Using GPAW at the PBE+D3(BJ) level, we obtain the effective electron mass and volume per atom for 10 crystals of four elements. The table below summarizes them.

```
crystal,structure,electron mass (mₑ),volume per atom (Å³)
Mo2TeSe2S,P2_1/m,0.609,20.6
LuTlPI,R3m,0.591,29.9
ZnCdP2S6,C2,0.287,20.4
WMoTeS3,P3m1,0.566,18.8
MgCdPI,P3m1,0.082,30.4
MgAlSe2I,P2/m,0.171,26.7
Ta2WMoO11,R3m,0.717,15.7
AuAsP2Se7,C2,0.389,26.3
ZrTiN2Cl2,P2/m,1.316,15.9
Li2NbPS6,R3,1.355,19.5
```

The effective electron mass spans a range from 0.082 mₑ for MgCdPI to 1.355 mₑ for Li2NbPS6. The table shows a general tendency for the effective electron mass to drop as the volume per atom grows. LuTlPI and ZnCdP2S6 depart from the trend. With a volume per atom of 29.9 Å³, LuTlPI exceeds ZnCdP2S6 (20.4 Å³), yet the effective electron mass of LuTlPI, 0.591 mₑ, is larger than that of ZnCdP2S6, 0.287 mₑ. Consider Ta2WMoO11 and ZrTiN2Cl2. Their volume per atom nearly coincides at 15.7 Å³ and 15.9 Å³, while the effective electron mass takes the distinct values 0.717 mₑ and 1.316 mₑ.